The table lists the band gaps of 14 crystals of space group R3m, calculated with LDA in PySCF. The structures come from a prior relaxation with PBE+D3(BJ). Unlike the other columns, the mean atomic mass follows directly from the formula.

```
crystal       band gap (eV)  mean atomic mass (u)
NbS2                   0.00                  52.3
AlInCdS4               0.56                  54.6
MoSeS                  0.63                  69.0
NbTeS                  0.00                  84.2
MoTeS                  0.37                  85.2
CdHgPCl                0.00                  94.9
Cd2AsBr                0.00                  94.9
Sb2TeSeS               0.33                  96.4
Sb2Te2S                0.42                 106.2
InBiTeSe2              0.22                 121.9
InSbTe3                0.00                 123.9
Bi2Sb2Te3Se3           0.18                 128.1
Bi2Te2S                0.42                 141.0
HgPbTeSe               0.54                 153.6
```

The band gap and the mean atomic mass show no clear relation in this table.

We cannot tell from such calculations whether each of these crystals can be made, and some exist only on paper.